Listed below are 8 elemental crystals with their Fermi velocity and density of states near the Fermi level, as obtained from LDA calculations in Quantum ESPRESSO. The calculations used structures previously relaxed with PBE.

| crystal | mean Fermi velocity (×10⁵ m/s) | DOS within 0.2 eV of the Fermi level (states/eV per atom) |
|---|---|---|
| Ru (fcc) | 6.67 | 1.10 |
| Cu (hcp) | 9.54 | 0.34 |
| Pt (fcc) | 4.11 | 1.90 |
| Mo (bcc) | 7.85 | 0.63 |
| Au (fcc) | 13.03 | 0.30 |
| Te (Pm-3m) | 15.56 | 0.58 |
| Ru (hcp) | 6.73 | 0.80 |
| Al (P6_3/mmc) | 13.05 | 0.42 |

A higher density of states near the Fermi level mostly goes with a lower Fermi velocity in this set. Against the trend, Te, although its density of states near the Fermi level (0.58 states/eV per atom) is higher than that of Cu (0.34 states/eV per atom), has a Fermi velocity of 15.56 ×10⁵ m/s, which is higher than the 9.54 ×10⁵ m/s of Cu. The Fermi velocity is highest for Te (15.56 ×10⁵ m/s) and lowest for Pt (4.11 ×10⁵ m/s).